# Films with (110) faces: electron affinity, band gap and ionisation energy

The table below lists 7 films with (110) faces with their electron affinity, band gap and ionisation energy, all calculated with PBE+rVV10L in VASP 6.6.1. All geometries come from an earlier relaxation with PBEsol.

| crystal | crystal structure | film | electron affinity (eV) | band gap (eV) | ionisation energy (eV) |
|---|---|---|---|---|---|
| CoSbO4(110) | Imma | 4.2 Å | 5.2 | 0.5 | 5.730 |
| Pb2SeS(110) | P4/mmm | 9.0 Å | 3.7 | 0.6 | 4.308 |
| InAlN2(110) | I-42d | 6.6 Å | 4.3 | 1.0 | 5.287 |
| BeSe(110) | zinc blende | 9.1 Å | 3.8 | 2.1 | 5.961 |
| Pb3Te2Se(110) | I4/mmm | 12.7 Å | 3.6 | 0.9 | 4.550 |
| ScN(110) | rock salt | 9.5 Å | 3.0 | 0.4 | 3.414 |
| BaTe(110) | rock salt | 12.3 Å | 2.7 | 1.2 | 3.869 |

CoSbO4(110) has the largest electron affinity in the table at 5.2 eV, and BaTe(110) the smallest electron affinity at 2.7 eV. There is a tendency for the electron affinity to be larger where the ionisation energy is higher. BeSe(110) and CoSbO4(110) go against this: the ionisation energy of BeSe(110) is higher (5.961 eV against 5.730 eV), yet its electron affinity is smaller (3.8 eV against 5.2 eV).